Calculated maximum atomic spin moment and gap between filled and empty levels of point defects in crystals that contain nitrogen

This table holds 8 point defects in crystals that contain nitrogen. Each row gives the maximum atomic spin moment and gap between filled and empty levels, calculated with PBE+D3 in VASP. All structures are first relaxed with PBEsol. Only then do we compute the values.

| crystal | crystal structure | defect | max. spin moment of an atom (μB) | gap between filled and empty levels (eV) |
|---|---|---|---|---|
| Si5GeN8 | I-4 | Si vacancy (site 1 of 2), cell of 27 atoms | 0.5 | 0.000 |
| Ge3N4 | P6_3/m | C-doped, cell of 28 atoms | 0.4 | 0.631 |
| Si2GeN4 | P2_1/m | C-doped, cell of 28 atoms | 0.4 | 0.670 |
| Si3N4 | I-43d | Ge-doped, cell of 28 atoms | 0.3 | 0.292 |
| BN | wurtzite | Hg-doped, cell of 36 atoms | 0.2 | 0.000 |
| Si2N2O | Cmc2_1 | N vacancy, cell of 29 atoms | 0.1 | 0.768 |
| Al5GaN6 | P31m | 6.67% Cd | 0.1 | 0.000 |
| Si3Ge3N8 | R3 | N vacancy (next to 3 Ge), cell of 27 atoms | 0.1 | 0.000 |

The maximum atomic spin moment neither rises nor falls in any clear way with the gap between filled and empty levels here.